Calculations with PBEsol in the unnamed code gave the Young's modulus and Debye temperature of 15 crystals of space group P-43m shown in the table.

```
crystal	Young's modulus (GPa)	elastic Debye temperature (K)
Al3InN4	244.62	675.34
ZrTi3Ni4Ge4	225.30	479.26
Be3CuS4	68.87	390.68
Li3VS4	15.86	219.43
Ti4Ni3PtGe4	210.22	435.51
AlIn3N4	169.58	441.54
Be4Te3O	116.56	381.90
V4Fe4BiAs3	199.72	412.86
Li3NbS4	16.35	206.31
V4Fe4Bi3Sb	90.97	239.84
Be4SO3	278.65	1024.23
Ga4SbAs3	95.81	305.47
FeCu3S4	57.91	289.52
Lu3YNi4Sb4	165.35	326.36
Al4Sb3As	78.84	301.01
```

The data show a general tendency for Young's modulus to increase as Debye temperature increases. One exception: Debye temperature is 390.68 K for Be3CuS4 and 305.47 K for Ga4SbAs3, while Young's modulus is 68.87 GPa for Be3CuS4 and 95.81 GPa for Ga4SbAs3, so the Young's modulus of Be3CuS4 is lower despite its higher Debye temperature. The highest Young's modulus in the table is that of Be4SO3 (278.65 GPa), the lowest that of Li3VS4 (15.86 GPa). Mean Young's modulus: 200.29 GPa for the 3 crystals that contain nickel, 119.48 GPa for the rest.